Crystals that contain gallium: minimum direct gaps

Here are 10 crystals that contain gallium with their minimum direct gaps. The values were calculated with SCAN, using VASP 6.6.1. The structures were not relaxed with the same method. That step had been done with PBEsol beforehand. I should add that the mean atomic mass was not calculated in the runs. You get it from the formula alone.

| crystal | structure | minimum direct gap (eV) | mean atomic mass (u) |
|---|---|---|---|
| GaAlSb2 | Cm | 0.847 | 85 |
| Cs2GaTlCl6 | Fm-3m | 3.312 | 75 |
| GaInN2 | Cm | 0.765 | 53 |
| GaAgO2 | R3m | 1.591 | 52 |
| ScGa2In3N6 | Cm | 1.119 | 51 |
| GaB2SbN2 | Cm | 0.481 | 40 |
| ScGaCu2O4 | P312 | 1.921 | 38 |
| Ga2O3 | R-3c | 3.577 | 37 |
| Al4Ga4PN7 | Cm | 0.151 | 32 |
| Sc3GaO6 | R3 | 5.032 | 30 |

Of the crystals in the table, Sc3GaO6 has the largest minimum direct gap (5.032 eV) and Al4Ga4PN7 the smallest minimum direct gap (0.151 eV). I could not find any clear connection between the minimum direct gap and the mean atomic mass in these crystals. If you separate out the 4 crystals that contain nitrogen, their mean minimum direct gap is 0.629 eV, compared with 2.713 eV for the rest.